# Crystals that contain lanthanum: volume per atom and maximum zone-centre phonon frequency without LO shift

Here we look at 19 crystals that contain lanthanum. The table shows their volume per atom and maximum zone-centre phonon frequency without LO shift. We calculated these values with MACE-MPA-0, using MACE.

| crystal | volume per atom (Å³) | max. phonon at Γ, no LO shift (cm⁻¹) |
|---|---|---|
| La2AlNiO6 (C2/m) | 11.586 | 564.08 |
| La3Ti2RuO9 (P4/mmm) | 12.527 | 678.95 |
| LaLu2AlO6 (P3m1) | 12.785 | 640.23 |
| La2VPtO6 (P4/mmm) | 12.946 | 647.69 |
| La2HfNiO6 (P4/mmm) | 13.141 | 692.32 |
| KLaHf2O6 (I-42m) | 13.816 | 749.22 |
| LaMg2NbO6 (C2/m) | 13.897 | 743.20 |
| LaLuSc2O6 (R3) | 14.617 | 580.53 |
| La2TiPbO6 (I4/m) | 14.983 | 703.19 |
| La5AlO9 (R3) | 16.027 | 632.48 |
| LaNi2 (cubic Laves) | 16.562 | 193.30 |
| LaRu2Ge2 (I4/mmm) | 19.302 | 253.85 |
| NaLaTi2S6 (Amm2) | 21.738 | 371.35 |
| KLaSi4 (Pmmm) | 22.547 | 384.30 |
| KLaRu2Se6 (P4/mmm) | 23.735 | 301.01 |
| LaY3P4 (I4/mmm) | 24.039 | 269.40 |
| K2LaLuS4 (C2/m) | 27.227 | 259.34 |
| La2FeP2Se (P-6m2) | 31.270 | 470.89 |
| Ba3La2Bi3 (P-4m2) | 43.044 | 98.40 |

- The maximum zone-centre phonon frequency without LO shift is highest for KLaHf2O6. Its value is 749.22 cm⁻¹. The maximum zone-centre phonon frequency without LO shift is lowest for Ba3La2Bi3. Its value is 98.40 cm⁻¹.
- The volume per atom and the maximum zone-centre phonon frequency without LO shift tend to move in opposite directions. Where the volume per atom is larger, the maximum zone-centre phonon frequency without LO shift is usually lower. A few crystals may not follow this.
- Not every crystal follows this trend. Compare La2TiPbO6 with La2AlNiO6. La2TiPbO6 has the larger volume per atom of the two, 14.983 Å³ against 11.586 Å³. Yet its maximum zone-centre phonon frequency without LO shift is higher, 703.19 cm⁻¹ against 564.08 cm⁻¹.
- Let us compare averages. The 10 crystals that contain oxygen have a mean maximum zone-centre phonon frequency without LO shift of 663.19 cm⁻¹. The rest have a mean maximum zone-centre phonon frequency without LO shift of 289.09 cm⁻¹.